## Computed Young's modulus and Debye temperature for crystals of space group Pm

We calculate the Young's modulus and Debye temperature of 13 crystals of space group Pm with PBEsol, using VASP, and collect the values in the table below.

| crystal | Young's modulus (GPa) | elastic Debye temperature (K) |
|---|---|---|
| Ga4SeS3 | 31 | 202 |
| In4TeS3 | 49 | 211 |
| La2BrCl5 | 47 | 233 |
| In4AsP3 | 79 | 276 |
| Al3InS4 | 49 | 301 |
| Mg2ZnCdS3O | 58 | 303 |
| Sr3CaBr2N2 | 78 | 308 |
| Al4Ga2Sb3As2P | 88 | 319 |
| Al3InAs4 | 89 | 327 |
| ScAlGa2N4 | 204 | 596 |
| Si3Ge2SnN8 | 198 | 597 |
| AlGa2BP2N2 | 198 | 607 |
| Al5GaN6 | 294 | 839 |

In general, the Debye temperature rises with the Young's modulus, although not in every case. Counter to this tendency, the Debye temperature of In4AsP3 (276 K) is lower than that of Mg2ZnCdS3O (303 K), even though the Young's modulus of In4AsP3 is higher (79 GPa vs 58 GPa). The Young's modulus ranges from 31 GPa for Ga4SeS3 to 294 GPa for Al5GaN6. For the 5 crystals that contain nitrogen, the mean Young's modulus comes to 194 GPa. The remaining crystals average 61 GPa.